For 9 crystals of four elements, the density and band gap were calculated with optB88-vdW in Quantum ESPRESSO 7.5, and the results are collected in the following table.

```
crystal    structure  density (g/cm³)  band gap (eV)
SrCaPI          Pmm2             2.82           0.71
Na3CaYSe4      P-43m             3.08           2.50
Na3CaYTe4      P-43m             3.42           2.20
ScAl2InN4        I-4             4.41           2.49
SbAsTeSe2        R3m             5.86           0.35
Y6Tl2SiC       Fm-3m             6.07           0.00
BiSbTeSe2        R3m             6.72           0.42
ZrNbCN        P4/mmm             7.40           0.00
ZrTaCN        P4/mmm            10.58           0.00
```

Crystals with a larger band gap tend to have a lower density. The tendency does not hold for ScAl2InN4 and SrCaPI. Here ScAl2InN4 has the larger band gap (2.49 eV, against 0.71 eV for SrCaPI), but its density, 4.41 g/cm³, is higher than the 2.82 g/cm³ found for SrCaPI. Calculations of this kind do not show whether all of these crystals can be made, and some of them exist only on paper.